### The band gap, mean nearest-neighbour distance and surface energy of films with (0001) faces

The band gap, mean nearest-neighbour distance and surface energy of 9 films with (0001) faces are listed below. They were computed with CP2K, using PBE+D3(BJ).

```
crystal       crystal structure    film  band gap (eV)  mean nearest-neighbour distance (Å)  surface energy (J/m²)
Si3N4(0001)              P6_3/m   4.4 Å            1.4                                 1.67                    3.2
BaSn3(0001)            P6_3/mmc  10.8 Å            0.0                                 3.19                    0.5
Ge3N4(0001)              P6_3/m   6.2 Å            1.0                                 1.80                    2.1
SiO2(0001)               P3_221   5.5 Å            3.7                                 1.58                    2.4
GeO2(0001)               P3_121  11.6 Å            3.5                                 1.75                    0.8
SnO2(0001)               P3_121  10.4 Å            1.5                                 1.96                    1.0
In2O3(0001)                R-3c   4.9 Å            1.1                                 2.06                    1.4
Te(0001)                 P3_121   9.9 Å            0.0                                 2.85                    0.6
AlGaO3(0001)                R-3   8.8 Å            3.5                                 1.87                    1.4
```

In most cases, a higher surface energy goes with a smaller mean nearest-neighbour distance. In2O3(0001) does not fit the pattern when set beside GeO2(0001). Its surface energy is higher (1.4 J/m² against 0.8 J/m²). Its mean nearest-neighbour distance is larger (2.06 Å against 1.75 Å).